# Calculated change in volume per atom and substitution energy for antimony-doped crystals

This brief covers 11 antimony-doped crystals. The change in volume per atom and substitution energy in the table come from my LDA calculations in CP2K.

| crystal | crystal structure | defect | change in volume (%) | substitution energy (eV) |
|---|---|---|---|---|
| KBi2 | cubic Laves | Sb-doped, cell of 24 atoms | −0.6 | 0.1 |
| Mo2TeSe2S | P3m1 | Sb-doped, +1.6% biaxial strain in the (0001) plane, cell of 24 atoms | −0.5 | 1.0 |
| MgPb2 | P-6m2 | Sb-doped, cell of 24 atoms | −0.2 | 0.1 |
| Si5Sn2 | R3m | Sb-doped, cell of 42 atoms | −0.1 | 0.6 |
| Te | C2 | Sb-doped, +1.5% biaxial strain in the (11-20) plane, cell of 24 atoms | 0.2 | 0.1 |
| Pb4Se3S | R-3m | Sb-doped, cell of 32 atoms | 0.3 | 1.6 |
| Cd2TeSe | P3m1 | Sb-doped, cell of 36 atoms | 0.8 | 1.8 |
| CdHgSeS | P3m1 | Sb-doped, cell of 36 atoms | 0.9 | 1.9 |
| MoSeS | P-3m1 | Sb-doped, cell of 36 atoms | 1.2 | 2.5 |
| SiGe2 | I-4m2 | Sb-doped, cell of 30 atoms | 1.5 | 1.0 |
| Si3SnO8 | P2/m | Sb-doped, cell of 48 atoms | 4.0 | 7.1 |

Where the change in volume per atom is larger, the substitution energy is usually higher too. Compare Sb-doped Te with Sb-doped Mo2TeSe2S: Sb-doped Te has the larger change in volume per atom (0.2 % versus −0.5 %), but a substitution energy (0.1 eV) that is lower than that of Sb-doped Mo2TeSe2S (1.0 eV). Sb-doped Si3SnO8 has the largest change in volume per atom here (4.0 %), while Sb-doped KBi2 has the smallest (−0.6 %).